# Computed electronic permittivity, Debye temperature, birefringence and effective hole mass of crystals that contain silicon

For 9 crystals that contain silicon, we calculated the electronic permittivity, Debye temperature, birefringence and effective hole mass with PBE, using VASP. The results are given below.

```
crystal,structure,electronic relative permittivity,elastic Debye temperature (K),"birefringence, extraordinary less ordinary index",hole mass (mₑ)
SiC,wurtzite,7.078,1142.35,0.07,0.723
TiSiO4,I-4,2.600,454.85,0.00,1.661
NaLiSiH6,F-43m,3.359,637.33,0.00,0.663
Hf3Si3N8,R3,6.531,413.54,-0.08,1.978
Zr3Si3N8,R3,7.073,508.47,-0.07,1.984
Si5SnC6,P3m1,7.582,905.92,0.09,0.607
SiO2,P4_12_12,2.220,559.10,0.00,1.764
Si3N4,P6_3/m,4.267,936.18,0.02,1.047
Zr2TiSiO8,I-4m2,4.696,583.38,0.15,4.308
```

The highest Debye temperature in the set belongs to SiC, at 1142.35 K, while Hf3Si3N8 has the lowest Debye temperature, at 413.54 K. Where the birefringence is higher, the Debye temperature is usually higher too. Zr2TiSiO8 departs from this trend. Its birefringence is higher than that of Si3N4 (0.15 against 0.02), yet its Debye temperature is lower (583.38 K against 936.18 K). Separating the 3 crystals that contain oxygen from the rest gives a mean Debye temperature of 532.44 K for this group and 757.30 K for the remainder.